For 11 crystals of two elements, the Drude plasma energy, volume per atom, product of resistivity and mean free path and density were calculated with r2SCAN, using the unnamed code. The results are given in the table below.

```
crystal   structure  Drude plasma energy (eV)  volume per atom (Å³)  resistivity × mean free path (×10⁻¹⁶ Ω m²)  density (g/cm³)
Ti3Al    Cu3Au type                       3.3                  16.5                                        12.3              4.3
In2Au        P4/mmm                       6.9                  23.2                                        12.4             10.2
AlRu3          Immm                       5.2                  13.5                                         7.8             10.2
Al4Cu        I4/mmm                       9.3                  14.8                                         7.4              3.8
AlAg           R-3m                       8.0                  16.4                                         9.1              6.8
ScP       rock salt                       2.7                  18.8                                        49.3              3.4
InPd3        I4/mmm                       5.9                  16.0                                        11.4             11.3
NiCu3         P-6m2                       6.6                  11.1                                         7.2              9.3
Ti3C2         P-3m1                       3.2                  12.1                                        14.7              4.6
Al3Os2       I4/mmm                       4.4                  13.7                                        16.0             11.2
MoSb        WC type                       4.3                  19.7                                        15.4              9.2
```

The Drude plasma energy and the product of resistivity and mean free path mostly move in opposite directions. A crystal with a higher Drude plasma energy usually has a smaller product of resistivity and mean free path. One exception: In2Au has a higher Drude plasma energy than AlRu3 (6.9 eV against 5.2 eV), while the product of resistivity and mean free path of In2Au is larger (12.4 ×10⁻¹⁶ Ω m² against 7.8 ×10⁻¹⁶ Ω m²). The Drude plasma energy ranges from 2.7 eV for ScP to 9.3 eV for Al4Cu.